This report covers 8 crystals that contain antimony. Their effective hole mass and band gap were obtained from LDA calculations carried out in VASP and are given in the following table. The structures used here were relaxed beforehand with PBE+D3(BJ). The mean atomic mass listed in the table is not a result of the calculations but follows directly from the chemical formula.

```
crystal	structure	mean atomic mass (u)	hole mass (mₑ)	band gap (eV)
SbI3Cl3F5	P1	59	4.47	1.3
SbI3Cl7F	P1	64	3.04	1.1
SnSb2O6	R3	51	2.34	1.3
Sb2Br3Cl3	Pm	74	1.91	2.8
Sb2Te3	Pnma	125	1.08	0.3
Sb4Se3SI4	Pm	105	1.01	1.2
BiSb3Te3S3	Cm	105	0.29	0.3
ScSb3Te4Se2	Pm	108	0.13	0.4
```

A higher mean atomic mass is, for the most part, accompanied by a smaller effective hole mass. Sb2Te3 and BiSb3Te3S3 form an exception: the higher mean atomic mass belongs to Sb2Te3 (125 u, compared with 105 u), whereas its effective hole mass (1.08 mₑ) is larger than that of BiSb3Te3S3 (0.29 mₑ). Averaged over the 3 crystals that contain chlorine, the effective hole mass is 3.14 mₑ. For the remaining crystals the mean is 0.97 mₑ. Among all entries, the effective hole mass is largest for SbI3Cl3F5, with 4.47 mₑ, and smallest for ScSb3Te4Se2, with 0.13 mₑ. Calculations of this type do not indicate whether each of these crystals can be synthesised. Some are known only on paper.